Here I collect 8 crystals that contain hafnium together with their formation energy and transverse speed of sound. All values come from my own SevenNet-l3i5 calculations in SevenNet 0.13.0.

| crystal | formation energy (eV/atom) | transverse speed of sound (km/s) |
|---|---|---|
| HfSi2SnO8 (P-1) | −2.484 | 4.260 |
| ZrHf3O8 (P-1) | −3.451 | 2.109 |
| Hf3TiO8 (Immm) | −3.387 | 3.441 |
| HfMoN2 (C2/m) | −0.978 | 2.521 |
| Zr2HfN3 (C2/c) | −1.749 | 3.637 |
| ZrHf3Zn4O12 (R3) | −2.603 | 3.024 |
| HfTiPb2O6 (Amm2) | −2.433 | 2.184 |
| Hf4V2C3N3 (Pm) | −1.161 | 3.429 |

Of the crystals in the table, HfMoN2 has the highest formation energy (−0.978 eV/atom) and ZrHf3O8 the lowest (−3.451 eV/atom). Knowing the transverse speed of sound of a crystal in this table tells us little about its formation energy. If I average the formation energy over the 5 crystals that contain oxygen, I get −2.872 eV/atom. For the rest the mean is −1.296 eV/atom. A near match in transverse speed of sound, 3.441 km/s for Hf3TiO8 and 3.429 km/s for Hf4V2C3N3, does not carry over to the formation energy, which is −3.387 eV/atom and −1.161 eV/atom.